Results for point defects in crystals that contain arsenic: maximum shift of a host atom and defect formation energy

Below are 13 point defects in crystals that contain arsenic with their maximum shift of a host atom and defect formation energy. The values come from calculations with SevenNet-l3i5, run in SevenNet 0.13.0.

```
crystal       crystal structure                                                     defect  max. shift of a host atom (Å)  defect formation energy (eV)
In5SbAs4                    R3m                           O interstitial, cell of 31 atoms                          0.631                         −0.64
AlGa2As3                  I-4m2                        Al-on-Ga antisite, cell of 54 atoms                          0.009                         −0.32
CuAsH2O4                 Pna2_1                  H vacancy (site 2 of 2), cell of 31 atoms                          0.401                          0.50
ZnSnSbAs                    R3m                               Sb vacancy, cell of 27 atoms                          0.589                          0.52
Al2Ga3In2As7                 Cm          In-on-Al antisite (site 2 of 2), cell of 28 atoms                          0.165                          0.54
CdSnAs2                   P-4m2                        Cd-on-As antisite, cell of 32 atoms                          0.329                          1.11
Sc2Ta2GaAs                 F222                        Ga-on-As antisite, cell of 36 atoms                          0.051                          1.24
BaSrCd4As4                P-3m1          Cd-on-As antisite (4-fold site), cell of 30 atoms                          0.181                          1.59
NiAs                  NiAs type                        As-on-Ni antisite, cell of 32 atoms                          0.184                          1.96
Ca3Ag3As2P                P-62m                          Ag interstitial, cell of 28 atoms                          1.102                          2.03
AlGa2As2P                    Pm  P-on-Al antisite (next to 1 As and 3 P), cell of 24 atoms                          0.077                          2.42
Al5GaAs6                   Pmm2                 Al vacancy (site 2 of 3), cell of 23 atoms                          0.278                          2.56
Ga2AsP                      R3m                                P vacancy, cell of 27 atoms                          0.087                          2.71
```

The Ag interstitial in Ca3Ag3As2P has the largest maximum shift of a host atom in the table, 1.102 Å. The Al-on-Ga antisite in AlGa2As3 has the smallest maximum shift of a host atom, 0.009 Å. The maximum shift of a host atom and the defect formation energy show no clear relation here. The table can be split by whether the crystals contain gallium. The 6 that do have a mean maximum shift of a host atom of 0.111 Å. The others have a mean of 0.488 Å. Each defect is neutral. Its energy assumes atoms are exchanged with the pure elements.